Below are the density of states near the Fermi level, density and maximum zone-centre phonon frequency without LO shift for 9 crystals that contain tantalum. I computed every value with HSE06 in the unnamed plane-wave code.

```
crystal,structure,DOS within 0.2 eV of the Fermi level (states/eV per atom),density (g/cm³),"max. phonon at Γ, no LO shift (cm⁻¹)"
Ta4NbMo,C2/m,0.82,14.3,219.69
Ta5Mo3,P4/mmm,0.84,14.6,242.07
TaWGe,P4/nmm,0.54,14.9,268.73
Y2TaP3O,Immm,0.04,5.6,522.51
Ta2Al3Co,R-3m,0.55,9.6,549.69
TaO2,P4_2/mnm,0.27,10.1,705.80
Ta6CN2,P-31m,0.26,15.6,715.27
TaMoCN,R3m,0.26,11.8,742.66
Ta2NbSiC4,P3m1,0.17,8.5,756.57
```

Of all rows, Ta2NbSiC4 shows the highest maximum zone-centre phonon frequency without LO shift, at 756.57 cm⁻¹. The lowest maximum zone-centre phonon frequency without LO shift belongs to Ta4NbMo, at 219.69 cm⁻¹. I see a tendency for the maximum zone-centre phonon frequency without LO shift to be lower where the density of states near the Fermi level is higher. I note Ta6CN2 as an exception. Against Y2TaP3O, it has the higher density of states near the Fermi level (0.26 states/eV per atom against 0.04 states/eV per atom), while its maximum zone-centre phonon frequency without LO shift is higher (715.27 cm⁻¹ against 522.51 cm⁻¹). Similar density of states near the Fermi level, different maximum zone-centre phonon frequency without LO shift: TaWGe has 0.54 states/eV per atom and 268.73 cm⁻¹, Ta2Al3Co has 0.55 states/eV per atom and 549.69 cm⁻¹.